For 7 films that contain aluminium, the table gives the minimum direct gap and ionisation energy as PBEsol+D3(BJ) calculations in SIESTA 5.4.2 yield them. Before these calculations, the crystal structures had been relaxed with r2SCAN.

| crystal | crystal structure | film | minimum direct gap (eV) | ionisation energy (eV) |
|---|---|---|---|---|
| AlGa5N6(10-10) | P31m | 9.5 Å | 2.1 | 5.8 |
| AlIn2P2N(11-20) | P3m1 | 7.7 Å | 1.0 | 5.3 |
| Al3GaP2N2(11-20) | P3m1 | 8.7 Å | 1.0 | 5.0 |
| Al2InSb3(100) | Imm2 | 6.7 Å | 0.6 | 4.8 |
| Al2CuAsSe2(100) | I-4m2 | 3.9 Å | 1.0 | 4.7 |
| AlIn2Sb3(100) | I-4m2 | 6.8 Å | 0.6 | 4.6 |
| Al2GaInSb2P2(010) | Cm | 10.4 Å | 0.9 | 4.6 |

The ionisation energy and the minimum direct gap mostly rise together in this table. Al2InSb3(100) and Al2GaInSb2P2(010) run against this trend: Al2InSb3(100) has the higher ionisation energy (4.8 eV against 4.6 eV), yet its minimum direct gap is smaller, 0.6 eV against 0.9 eV. The 3 crystals that contain nitrogen have a mean ionisation energy of 5.4 eV, the others one of 4.7 eV.